# Crystals that contain gallium: calculated product of resistivity and mean free path, basal-plane phonon-limited resistivity at 300 K, elastic constant C44 and elastic constant C12

This table summarises the product of resistivity and mean free path, basal-plane phonon-limited resistivity at 300 K, elastic constant C44 and elastic constant C12 of 18 crystals that contain gallium. Each value comes from a PBEsol calculation run in the unnamed code.

| crystal | resistivity × mean free path (×10⁻¹⁶ Ω m²) | basal-plane phonon-limited resistivity at 300 K (μΩ cm) | C44 (GPa) | C12 (GPa) |
|---|---|---|---|---|
| BaMgGa (P4/nmm) | 19.715 | 52.62 | 14 | 12.55 |
| BaGa3Cu (I4mm) | 12.866 | 19.09 | 46 | 24.17 |
| BaAlGa (P-6m2) | 25.493 | 91.21 | 25 | 32.63 |
| BaMgGa3 (I-4m2) | 20.147 | 27.51 | 46 | 33.85 |
| BaGa3Pt (I4mm) | 13.101 | 21.88 | 37 | 36.14 |
| LaGaRu (P4/nmm) | 27.681 | 52.08 | 5 | 67.62 |
| TiGa (P4/mmm) | 9.398 | 12.79 | 118 | 72.77 |
| YTiGa (P4/nmm) | 16.647 | 83.76 | 41 | 75.55 |
| Ga2InAsN2 (P3m1) | 54.170 | 31.69 | 44 | 76.81 |
| Ti2GaN (R3m) | 15.063 | 18.08 | 120 | 80.99 |
| Ti2GaCu (P4/mmm) | 10.594 | 22.45 | 106 | 104.07 |
| GaAg2Au (P-6m2) | 11.191 | 6.28 | 30 | 104.14 |
| Ta2GaC (R3m) | 12.657 | 11.69 | 150 | 114.29 |
| GaNiCu (P3m1) | 8.528 | 9.94 | 49 | 121.75 |
| Ti2GaMo (P4/mmm) | 11.753 | 21.00 | 54 | 123.05 |
| NbGaCo2 (P4/mmm) | 8.163 | 18.19 | 122 | 156.07 |
| V2Ga (I4/mmm) | 10.107 | 20.64 | 119 | 160.96 |
| TiGaRu2 (P4/mmm) | 9.922 | 16.35 | 106 | 179.04 |

There is a broad tendency for a higher basal-plane phonon-limited resistivity at 300 K to go with a larger product of resistivity and mean free path. Ti2GaCu and Ti2GaN go against this tendency. Ti2GaCu has the higher basal-plane phonon-limited resistivity at 300 K (22.45 μΩ cm against 18.08 μΩ cm), yet its product of resistivity and mean free path is smaller (10.594 ×10⁻¹⁶ Ω m² against 15.063 ×10⁻¹⁶ Ω m²). Of the crystals listed, Ga2InAsN2 has the largest product of resistivity and mean free path (54.170 ×10⁻¹⁶ Ω m²) and NbGaCo2 the smallest (8.163 ×10⁻¹⁶ Ω m²).